Using UPET with PET-OMat-S, we computed the defect formation energy, maximum shift of a host atom and outward shift of the neighbours for a set of 8 point defects in crystals that contain chromium, listed in the table that follows.

```
crystal    crystal structure                                               defect  defect formation energy (eV)  max. shift of a host atom (Å)  mean outward shift of neighbours (Å)
NbCr2            cubic Laves                  Nb-on-Cr antisite, cell of 24 atoms                          0.87                            0.1                                  0.08
Cr4AlCuS8              F-43m  S vacancy (next to 3 Cr and 1 Cu), cell of 27 atoms                          2.71                            0.6                                  0.19
CrB2                  P6/mmm                          B vacancy, cell of 23 atoms                          0.32                            0.1                                 -0.06
CrCuS2                   R3m                  Cu-on-Cr antisite, cell of 28 atoms                          1.53                            0.2                                  0.03
NbCrC2                  R-3m                          C vacancy, cell of 27 atoms                         -1.08                            0.2                                  0.15
CrAgTe2                  R3m                  Te-on-Cr antisite, cell of 28 atoms                          1.34                            0.3                                  0.19
CrAlFe2              Heusler                  Fe-on-Al antisite, cell of 32 atoms                          1.33                            0.0                                 -0.02
TaCrMo2N4              P-6m2                         Cr vacancy, cell of 31 atoms                          1.61                            0.1                                  0.06
```

There is a general tendency for a larger outward shift of the neighbours to come with a larger maximum shift of a host atom, with some exceptions. An exception to this trend shows up with the Cu-on-Cr antisite in CrCuS2 and the Nb-on-Cr antisite in NbCr2. Although the Cu-on-Cr antisite in CrCuS2 has the larger maximum shift of a host atom of the two (0.2 Å against 0.1 Å), its outward shift of the neighbours is smaller, at 0.03 Å against 0.08 Å. Among these crystals, the S vacancy in Cr4AlCuS8 has the largest maximum shift of a host atom, at 0.6 Å, while the Fe-on-Al antisite in CrAlFe2 has the smallest maximum shift of a host atom, at 0.0 Å.

The defects are neutral, and their energies refer to atoms exchanged with the pure elements.